Table of band gaps for crystals that contain oxygen

The table lists the band gaps of 10 crystals that contain oxygen, calculated with PBE+SOC in GPAW. Structure relaxation had been done separately with PBE. The mean atomic mass is given by the composition and needs no calculation.

| crystal | structure | mean atomic mass (u) | band gap (eV) |
|---|---|---|---|
| SiO2 | Fd-3m | 20 | 5.40 |
| HfO2 | I4_1/amd | 70 | 4.38 |
| HfO2 | P4_2/mnm | 70 | 3.88 |
| ZrO2 | P4_2/mnm | 41 | 3.54 |
| BaZrO3 | cubic perovskite | 55 | 3.10 |
| GeO2 | Fd-3m | 35 | 2.54 |
| Na2TaNbO6 | R-3 | 42 | 2.17 |
| TiO2 | P4_2/mnm | 27 | 1.86 |
| BaTiO3 | P4mm | 47 | 1.80 |
| SnO2 | Fd-3m | 50 | 1.35 |

No clear trend links the band gap to the mean atomic mass here. Replacing one element by the next in its group decreases the band gap each time: SiO2 5.40 eV, GeO2 2.54 eV, SnO2 1.35 eV. Of all entries, SiO2 has the largest band gap (5.40 eV) and SnO2 the smallest band gap (1.35 eV).